Below are 8 crystals that contain germanium. For each one, the table shows the mean nearest-neighbour distance, longitudinal speed of sound and Debye temperature that come out of our PBEsol calculations in the unnamed code.

```
crystal        structure  mean nearest-neighbour distance (Å)  longitudinal speed of sound (km/s)  elastic Debye temperature (K)
GeSn3Se8              C2                               2.4740                                 2.2                         135.78
HfGeS4            I4_1/a                               2.3189                                 5.3                         338.54
PdIrGe2           P2_1/c                               2.4642                                 4.7                         323.49
SiGeO4             F-43m                               1.6275                                 8.8                         515.44
TiGeP2O               Cc                               1.9919                                 3.3                         261.19
Y2Ge2O7             C2/m                               1.8424                                 6.4                         439.01
Sr2Al3Ge3PbH3         R3                               2.1109                                 4.5                         334.59
CdAu2GeTe4         I-42m                               2.6895                                 3.1                         152.08
```

The mean nearest-neighbour distance runs from 1.6275 Å for SiGeO4 up to 2.6895 Å for CdAu2GeTe4. If we compare any two crystals, the one with the larger mean nearest-neighbour distance most often has the lower Debye temperature.

Compare HfGeS4 with TiGeP2O. With 2.3189 Å against 1.9919 Å, HfGeS4 has the larger mean nearest-neighbour distance, yet its Debye temperature of 338.54 K comes out higher than the 261.19 K we find for TiGeP2O. Compare GeSn3Se8 and PdIrGe2. Their mean nearest-neighbour distance is nearly equal (2.4740 Å and 2.4642 Å), while their Debye temperature is clearly apart (135.78 K and 323.49 K).